### Table of Debye temperature and elastic constant C44 for crystals of space group I-4m2 that contain sulfur

Here is a table of 6 crystals of space group I-4m2 that contain sulfur with their Debye temperature and elastic constant C44, all calculated with PBEsol in the unnamed plane-wave code.

| crystal | elastic Debye temperature (K) | C44 (GPa) |
|---|---|---|
| Hg5Se2S3 | 155.76 | 22.80 |
| Cd3Hg2SeS4 | 185.45 | 24.01 |
| Cd5Se2S3 | 202.37 | 24.24 |
| ZnHg4S5 | 185.92 | 27.00 |
| Zn5Se2S3 | 317.37 | 44.03 |
| Al2CuAsS2 | 388.94 | 45.87 |

Looking at the Debye temperature, the range runs from 155.76 K for Hg5Se2S3 up to 388.94 K for Al2CuAsS2. On the whole, the Debye temperature rises along with the elastic constant C44: where the elastic constant C44 is higher, the Debye temperature is usually higher too.

ZnHg4S5 goes against this. Its elastic constant C44 is higher than that of Cd5Se2S3 (27.00 GPa against 24.24 GPa), yet its Debye temperature is lower (185.92 K against 202.37 K). Averaged over the 3 entries that contain mercury, the Debye temperature is 175.71 K, compared with 302.89 K for the remaining ones. Going down the group in the series Zn5Se2S3 317.37 K, Cd5Se2S3 202.37 K, Hg5Se2S3 155.76 K, the Debye temperature falls at every step.